The values in this table are calculated mean nearest-neighbour distance and band gap for 12 crystals of space group R3m that contain sulfur, obtained with r2SCAN+rVV10 as implemented in VASP. No calculation is needed for the mean atomic mass, which follows from the formula.

```
crystal	mean nearest-neighbour distance (Å)	band gap (eV)	mean atomic mass (u)
Ga2CS	2.06	1.1	45.9
MoSeS	2.45	0.9	69.0
ScBiTe2S	2.86	0.9	108.2
GeSb2Te2S2	2.79	0.8	90.8
MgHgS2	2.49	0.7	72.3
GeS	2.52	0.5	52.3
As2Te2S	2.73	0.5	87.4
BiAsTe2S	2.88	0.5	114.2
Sn4TeS7	2.63	0.3	68.9
In2CS	2.27	0.0	68.4
TaS2	2.47	0.0	81.7
TaTeS	2.58	0.0	113.5
```

The largest mean nearest-neighbour distance in the table belongs to BiAsTe2S, at 2.88 Å, and the smallest to Ga2CS, at 2.06 Å. Crystals with a higher mean atomic mass mostly have a larger mean nearest-neighbour distance as well. MoSeS and GeS go against this tendency. The mean atomic mass of MoSeS is higher (69.0 u against 52.3 u), yet its mean nearest-neighbour distance is smaller: 2.45 Å against 2.52 Å.